**Elemental crystals: elastic constant C11, basal-plane product of resistivity and mean free path and transverse speed of sound**

The table lists elastic constant C11, basal-plane product of resistivity and mean free path and transverse speed of sound for 12 elemental crystals. All values were calculated at the PBE level with VASP.

```json
[
  {"crystal": "Tl (hcp)", "C11 (GPa)": 28.8, "basal-plane product of resistivity and mean free path (×10⁻¹⁶ Ω m²)": 13.62, "transverse speed of sound (km/s)": 0.7},
  {"crystal": "Au (I4/mmm)", "C11 (GPa)": 162.2, "basal-plane product of resistivity and mean free path (×10⁻¹⁶ Ω m²)": 8.70, "transverse speed of sound (km/s)": 1.0},
  {"crystal": "Bi (R-3m)", "C11 (GPa)": 66.0, "basal-plane product of resistivity and mean free path (×10⁻¹⁶ Ω m²)": 76.97, "transverse speed of sound (km/s)": 1.1},
  {"crystal": "Hf (hcp)", "C11 (GPa)": 179.9, "basal-plane product of resistivity and mean free path (×10⁻¹⁶ Ω m²)": 15.16, "transverse speed of sound (km/s)": 2.0},
  {"crystal": "Zr (hcp)", "C11 (GPa)": 143.4, "basal-plane product of resistivity and mean free path (×10⁻¹⁶ Ω m²)": 16.22, "transverse speed of sound (km/s)": 2.3},
  {"crystal": "Ir (hcp)", "C11 (GPa)": 598.0, "basal-plane product of resistivity and mean free path (×10⁻¹⁶ Ω m²)": 5.00, "transverse speed of sound (km/s)": 2.6},
  {"crystal": "Ti (hcp)", "C11 (GPa)": 172.1, "basal-plane product of resistivity and mean free path (×10⁻¹⁶ Ω m²)": 12.77, "transverse speed of sound (km/s)": 3.1},
  {"crystal": "Sc (hcp)", "C11 (GPa)": 100.2, "basal-plane product of resistivity and mean free path (×10⁻¹⁶ Ω m²)": 14.14, "transverse speed of sound (km/s)": 3.2},
  {"crystal": "Mo (bcc)", "C11 (GPa)": 457.6, "basal-plane product of resistivity and mean free path (×10⁻¹⁶ Ω m²)": 6.00, "transverse speed of sound (km/s)": 3.4},
  {"crystal": "Os (hcp)", "C11 (GPa)": 740.0, "basal-plane product of resistivity and mean free path (×10⁻¹⁶ Ω m²)": 6.49, "transverse speed of sound (km/s)": 3.4},
  {"crystal": "Tc (hcp)", "C11 (GPa)": 489.8, "basal-plane product of resistivity and mean free path (×10⁻¹⁶ Ω m²)": 5.66, "transverse speed of sound (km/s)": 3.5},
  {"crystal": "Ru (hcp)", "C11 (GPa)": 574.9, "basal-plane product of resistivity and mean free path (×10⁻¹⁶ Ω m²)": 5.21, "transverse speed of sound (km/s)": 4.0}
]
```

Basal-plane product of resistivity and mean free path: maximum 76.97 ×10⁻¹⁶ Ω m² for Bi, minimum 5.00 ×10⁻¹⁶ Ω m² for Ir. Basal-plane product of resistivity and mean free path and elastic constant C11 tend to move in opposite directions across the table. The tendency does not hold for Zr compared with Tl. Although Zr has the larger basal-plane product of resistivity and mean free path (16.22 ×10⁻¹⁶ Ω m², against 13.62 ×10⁻¹⁶ Ω m² for Tl), its elastic constant C11 of 143.4 GPa is higher than the 28.8 GPa of Tl.